### Calculated densities of states near the Fermi level for crystals of space group R-3m

The values of densities of states near the Fermi level shown here for 14 crystals of space group R-3m were obtained from calculations with r2SCAN, run in GPAW 26.7.0. The mean atomic mass is not a result of the calculations, but follows directly from the chemical formula.

| crystal | mean atomic mass (u) | DOS within 0.2 eV of the Fermi level (states/eV per atom) |
|---|---|---|
| Rh3Pb2Te2 | 139.8 | 0.42 |
| TaW6Mo | 172.5 | 0.35 |
| Zn2BiBr | 104.9 | 0.27 |
| TiSiN2 | 26.0 | 0.16 |
| TaNbP2 | 84.0 | 0.72 |
| HfNbO4 | 55.9 | 0.98 |
| ZnPdO2 | 50.9 | 0.66 |
| Mo2N | 68.6 | 0.54 |
| MgZr | 57.8 | 0.55 |
| MgGeSb2 | 85.1 | 0.54 |
| ZrTiSe4 | 75.8 | 0.45 |
| AgSbTe2 | 121.2 | 0.20 |
| Y | 88.9 | 1.71 |
| Si3Ge | 39.2 | 0.42 |

In this table, density of states near the Fermi level and mean atomic mass show no clear relation to each other. Among these crystals, Y has the highest density of states near the Fermi level, 1.71 states/eV per atom, and TiSiN2 has the lowest, 0.16 states/eV per atom.